### Crystals of space group F-43m and their transverse speed of sound, Poisson's ratio and mean nearest-neighbour distance

Listed here are 19 crystals of space group F-43m together with their transverse speed of sound, Poisson's ratio and mean nearest-neighbour distance, each value having been calculated at the MACE-MPA-0 level in MACE 0.3.16.

```
crystal      transverse speed of sound (km/s)  Poisson's ratio  mean nearest-neighbour distance (Å)
Mg4TiSiO8                                 5.1            0.263                               1.8533
Al4GaCuO8                                 4.4            0.302                               1.9120
Mg4SiSnO8                                 4.4            0.282                               1.8909
Mg4TiSnO8                                 4.1            0.292                               1.9663
KBaHfNbO6                                 3.9            0.248                               2.2184
Al4CdCuO8                                 3.8            0.322                               1.9569
KBaNbPbO6                                 3.4            0.258                               2.2282
TiCrCo4                                   3.2            0.317                               2.4826
TiAlNi4                                   3.2            0.314                               2.4885
Fe2CoGe                                   3.0            0.330                               2.4870
Be4TeS7                                   2.9            0.292                               2.1300
BaHfAl4                                   2.5            0.292                               2.9532
MnCoIrSi                                  2.5            0.362                               2.5320
Cd4SiSnO8                                 2.3            0.371                               1.9628
TiAlIr4                                   2.0            0.383                               2.7146
TaRhWMo                                   1.9            0.411                               2.7449
SiPb6O8                                   1.5            0.277                               2.0255
CsRbAgAsCl6                               1.5            0.353                               2.7937
LiAlPtSn                                  1.0            0.450                               2.7833
```

A larger mean nearest-neighbour distance is usually accompanied by a lower transverse speed of sound in this table. An exception is TiAlNi4 compared with SiPb6O8. Its mean nearest-neighbour distance is larger: 2.4885 Å versus 2.0255 Å. Its transverse speed of sound is higher: 3.2 km/s versus 1.5 km/s. TiCrCo4 and Cd4SiSnO8 also run against the tendency: the mean nearest-neighbour distance is larger for TiCrCo4, at 2.4826 Å compared with 1.9628 Å, while the transverse speed of sound of TiCrCo4, 3.2 km/s, is higher than that of Cd4SiSnO8, 2.3 km/s. For Mg4TiSnO8 the mean nearest-neighbour distance is 1.9663 Å and for Cd4SiSnO8 it is 1.9628 Å, nearly the same value, but the transverse speed of sound is 4.1 km/s for the former and 2.3 km/s for the latter.